Here we collect the elastic constant C11, density and elastic constant C12 of 8 crystals with the zinc-blende structure that contain sulfur. The values come from calculations with PET-MAD-S 1.6, run in UPET.

| crystal | C11 (GPa) | density (g/cm³) | C12 (GPa) |
|---|---|---|---|
| HgS | 61 | 7.4 | 50 |
| PbS | 29 | 5.5 | 36 |
| AgS | 72 | 5.2 | 67 |
| CdS | 70 | 4.7 | 56 |
| CuS | 113 | 4.6 | 84 |
| ZnS | 103 | 4.1 | 61 |
| BeS | 156 | 2.4 | 65 |
| MgS | 73 | 2.1 | 51 |

- The density ranges from 2.1 g/cm³ for MgS to 7.4 g/cm³ for HgS.
- Crystals with a higher elastic constant C11 mostly have a lower density.
- CuS and MgS break the pattern. The elastic constant C11 is 113 GPa for CuS and 73 GPa for MgS. The density is 4.6 g/cm³ for CuS and 2.1 g/cm³ for MgS, so that of CuS is higher.
- The elastic constant C11 of AgS (72 GPa) is close to that of MgS (73 GPa). The density is not. It is 5.2 g/cm³ for AgS and 2.1 g/cm³ for MgS.